## Crystals that contain hafnium and their calculated densities of states near the Fermi level

These 6 crystals that contain hafnium are listed with their densities of states near the Fermi level, which we calculated with HISS in the unnamed code. The formula alone gives the mean atomic mass. It does not depend on the calculations.

| crystal | mean atomic mass (u) | DOS within 0.2 eV of the Fermi level (states/eV per atom) |
|---|---|---|
| Hf4C3N (Pm-3m) | 96 | 0.11 |
| Hf2N (Pnnm) | 124 | 0.29 |
| HfN (NiAs type) | 96 | 0.19 |
| HfFe2 (cubic Laves) | 97 | 0.23 |
| HfMo2 (cubic Laves) | 123 | 0.34 |
| HfW2 (cubic Laves) | 182 | 0.24 |

On the whole, the crystals with a higher mean atomic mass are also the ones with a higher density of states near the Fermi level. The trend fails for HfW2 and HfMo2. HfW2 leads in mean atomic mass, 182 u to 123 u, and yet its density of states near the Fermi level of 0.24 states/eV per atom is lower than the 0.34 states/eV per atom of HfMo2. Looking at density of states near the Fermi level, the range runs from 0.11 states/eV per atom for Hf4C3N up to 0.34 states/eV per atom for HfMo2.